Calculated with PBE in VASP 6.6.1: volume per atom, density and density of states near the Fermi level of 12 crystals that contain selenium.

```
crystal,structure,volume per atom (Å³),density (g/cm³),DOS within 0.2 eV of the Fermi level (states/eV per atom)
Zn2PbSe2S,P-3m1,21.546,6.782,0.06
ZnSn3Se2S2,I4/mmm,24.458,5.462,0.11
Cu2GeSe3,Imm2,22.410,5.392,0.17
Ba2Zr2Te3Se3,P-6m2,32.487,5.504,0.33
MnZnTeSe,P3m1,22.005,6.167,0.36
VBiSe4,Cm,26.357,6.046,0.44
SrTiSnPbSe6,F-43m,27.828,5.580,0.51
Ta3Te5Se,Cm,25.498,9.116,0.55
Ni3Se4,C2/m,16.857,6.923,0.58
Co2SeC,Pmn2_1,12.035,7.204,0.69
MoTeSe6,P4/mmm,36.007,4.020,0.72
SrCaCrBiSe6,F-43m,28.482,5.029,0.82
```

Sorting by density brings out an inverse trend. A higher density generally means a smaller volume per atom. Against the trend, VBiSe4 has a higher density than Cu2GeSe3, 6.046 g/cm³ against 5.392 g/cm³, and a volume per atom that is larger, 26.357 Å³ against 22.410 Å³.

Heavier atoms explain why VBiSe4 outweighs Cu2GeSe3 per unit volume. The mean atomic mass is 96.0 u for VBiSe4 and 72.8 u for Cu2GeSe3. With density equal to mean atomic mass over volume per atom, this outweighs the larger volume per atom of VBiSe4. MoTeSe6 has the largest volume per atom in the table, 36.007 Å³. Co2SeC has the smallest, 12.035 Å³. Compared with measurement, PBE mostly gives slightly larger volumes and thus slightly lower densities.